**Calculated work function and density of states near the Fermi level of films that contain copper**

Here the work function and density of states near the Fermi level of 11 films that contain copper are shown. Each value was calculated in SIESTA, with LDA as the method. For the relaxation of the crystal structures, which was done before these calculations, PBEsol had been used.

| crystal | crystal structure | film | work function (eV) | DOS within 0.2 eV of the Fermi level (states/eV per atom) |
|---|---|---|---|---|
| TiCu(11-20) | WC type | 6.6 Å | 3.4 | 1.216 |
| NiCu3Ru(110) | I4mm | 3.6 Å | 4.9 | 1.280 |
| Zn2Cu5(001) | C2/m | 17.5 Å | 4.7 | 0.332 |
| Al2CuRu(110) | P4/mmm | 4.3 Å | 4.8 | 0.624 |
| Al5Cu(100) | Cmmm | 7.9 Å | 4.3 | 0.405 |
| Al2Cu(001) | – | 12 Å, Cu at the surface | 4.0 | 0.360 |
| Al2CuAg(110) | Pmmm | 6.1 Å | 4.5 | 0.348 |
| Hf4CuAg(100) | C2/m | 17.0 Å | 3.6 | 1.086 |
| AlNiCu(110) | I4mm | 10.3 Å | 4.9 | 0.499 |
| BaCuAgGe2(100) | – | 9 Å, Cu at the surface | 3.4 | 0.444 |
| CuAuTe(010) | Cmcm | 4.4 Å | 4.1 | 0.243 |

A clear link between work function and density of states near the Fermi level is not apparent in this set of crystals.